**Density and volume per atom of crystals of space group I-4m2**

For 9 crystals of space group I-4m2, the density and volume per atom given below were obtained from PBEsol calculations performed in VASP. The mean atomic mass follows from the formula alone and was not calculated.

```
crystal,mean atomic mass (u),density (g/cm³),volume per atom (Å³)
Y2AsPS8,45.0,3.18,23.5
Mg7Se2S5,34.9,2.46,23.5
Cd4SbBr2N,93.2,6.59,23.5
LuNbS4,66.0,4.77,23.0
Mg4SbNCl2,38.0,3.25,19.4
RbAlH4,19.4,1.97,16.4
NiCu2Ag,73.4,9.82,12.4
HfVO4,48.9,6.66,12.2
Sc3Ti2N3O4,28.1,4.17,11.2
```

- For the majority of entries, a higher mean atomic mass is accompanied by a higher density.
- Y2AsPS8 and Sc3Ti2N3O4 run counter to this trend. The mean atomic mass is 45.0 u for Y2AsPS8 and 28.1 u for Sc3Ti2N3O4, whereas the density is 3.18 g/cm³ and 4.17 g/cm³, so that the density of Y2AsPS8 is lower despite its higher mean atomic mass.
- That Y2AsPS8 is less dense than Sc3Ti2N3O4 despite its heavier atoms is explained by the room its atoms occupy: the volume per atom is 23.5 Å³, compared with 11.2 Å³.
- The density ranges from 1.97 g/cm³ for RbAlH4 to 9.82 g/cm³ for NiCu2Ag.